Computed mean nearest-neighbour distance and surface energy for films with (010) faces that contain silicon

The table holds 8 films with (010) faces that contain silicon. It lists their mean nearest-neighbour distance and surface energy. UPET 0.3.1 was used to compute these with PET-MAD-S 1.6.

| crystal | crystal structure | film | mean nearest-neighbour distance (Å) | surface energy (J/m²) |
|---|---|---|---|---|
| ZrSi(010) | Cmcm | 4.9 Å | 2.674 | 1.952 |
| TiSi(010) | Cmmm | 8.4 Å | 2.613 | 1.276 |
| TaNbSi2(010) | Amm2 | 6.5 Å | 2.589 | 2.287 |
| WSiGe(010) | Cmmm | 16.2 Å | 2.589 | 1.598 |
| TaW3Si8(010) | Cmmm | 11.8 Å | 2.550 | 2.120 |
| ZrHfSi2(010) | P2_1/m | 7.6 Å | 2.546 | 2.007 |
| Pt2SiGe(010) | P2_1/m | 7.4 Å | 2.403 | 1.407 |
| SiO2(010) | Cc | 8.7 Å | 1.571 | 1.935 |

The mean nearest-neighbour distance and the surface energy seem unrelated in this set. A similar mean nearest-neighbour distance does not mean a similar surface energy. WSiGe(010) and TaW3Si8(010) show this. Their mean nearest-neighbour distances are 2.589 Å and 2.550 Å, their surface energies 1.598 J/m² and 2.120 J/m². ZrSi(010) has the largest mean nearest-neighbour distance in the table, at 2.674 Å. SiO2(010) has the smallest, at 1.571 Å.